## Calculated basal-plane Drude plasma energy, Fermi velocity and electron–phonon coupling constant of crystals that contain zirconium

For this numerical experiment the basal-plane Drude plasma energy, Fermi velocity and electron–phonon coupling constant of 10 crystals that contain zirconium were calculated with r2SCAN, using the unnamed code, and the results are collected in the following table.

| crystal | structure | basal-plane Drude plasma energy (eV) | mean Fermi velocity (×10⁵ m/s) | electron–phonon coupling λ |
|---|---|---|---|---|
| ZrHfN2 | R-3m | 8.204 | 8.6 | 0.884 |
| LuZrN2 | R-3m | 6.461 | 8.4 | 0.505 |
| ZrTaC2 | R-3m | 6.080 | 7.7 | 0.590 |
| ZrNbC2 | R-3m | 5.594 | 6.6 | 0.646 |
| Zr2CN | P-3m1 | 3.653 | 5.4 | 0.563 |
| ZrHfN2 | P-6m2 | 3.399 | 4.8 | 0.421 |
| ZrS | NiAs type | 3.724 | 3.9 | 0.927 |
| Zr2PC | P-3m1 | 3.618 | 3.3 | 1.587 |
| ZrTiC | R3m | 3.961 | 3.2 | 0.391 |
| Zr2TiIn | P4/mmm | 4.353 | 3.0 | 0.943 |

Sorting the crystals by electron–phonon coupling constant does not bring their Fermi velocity into any recognizable order. Within the table, Zr2PC has the largest electron–phonon coupling constant, at 1.587, while ZrTiC has the smallest, at 0.391.